### Crystals of three elements compared by net spin moment per atom and effective hole mass

Below are 6 crystals of three elements with their net spin moment per atom and effective hole mass, as calculated using CP2K 2026.2 with PBE. Before these calculations, all structures were relaxed using rev-vdW-DF2. Unlike the other columns, the mean atomic mass is taken from the formula rather than calculated.

```
crystal   structure  net moment per atom (μB)  hole mass (mₑ)  mean atomic mass (u)
CrSBr          Pmmn                     1.000             0.6                 54.65
Cr2I3Cl3       Amm2                     0.750             1.7                 73.88
Ni2BrCl3       C2/m                     0.667             1.0                 50.61
TiMnI6           R3                     0.625             1.0                108.03
Na2ReI6         R-3                     0.333             2.1                110.40
NiIBr           R3m                     0.000             0.7                 88.50
```

Net spin moment per atom ranges from 0.000 μB for NiIBr up to 1.000 μB for CrSBr. Crystals with a higher mean atomic mass mostly have a smaller net spin moment per atom, though not in every case. Against the tendency, CrSBr shows a higher mean atomic mass than Ni2BrCl3 (54.65 u vs. 50.61 u), while its net spin moment per atom is larger (1.000 μB vs. 0.667 μB).